# Crystals that contain nitrogen: Debye temperature, elastic constant C12 and volume per atom

The table below lists the Debye temperature, elastic constant C12 and volume per atom of 10 crystals that contain nitrogen, calculated with PET-OMAD-S+D3(BJ) in UPET. Mean atomic masses were taken from the formulas, not from the calculations.

| crystal | structure | mean atomic mass (u) | elastic Debye temperature (K) | C12 (GPa) | volume per atom (Å³) |
|---|---|---|---|---|---|
| MgSnN2 | R3m | 42.8 | 459 | 93 | 13.75 |
| Ge3Sn3N8 | P-6 | 49.0 | 428 | 73 | 13.69 |
| MgSnN2 | I-42d | 42.8 | 468 | 107 | 13.65 |
| YScAl2N4 | P-42m | 30.5 | 484 | 148 | 12.79 |
| Zr2SiN4 | I-42d | 38.1 | 570 | 143 | 12.20 |
| Ti3Si3N8 | P-6 | 24.3 | 550 | 161 | 11.86 |
| ScInN2 | P4/mmm | 46.9 | 635 | 88 | 11.63 |
| Ga3AlN4 | P3m1 | 36.5 | 645 | 138 | 10.96 |
| SiGe5N8 | R-3m | 35.9 | 859 | 152 | 9.48 |
| GaAlN2 | R-3m | 31.2 | 857 | 151 | 8.68 |

SiGe5N8 has the highest Debye temperature, 859 K, and Ge3Sn3N8 the lowest, 428 K. As a rule, the larger the volume per atom, the lower the Debye temperature, though not without exceptions. An exception is MgSnN2 (R3m): its volume per atom is larger than that of Ge3Sn3N8 (13.75 Å³ against 13.69 Å³), yet its Debye temperature is higher (459 K against 428 K). Averaged over the 3 crystals that contain tin, the Debye temperature is 452 K. The remaining crystals average 657 K.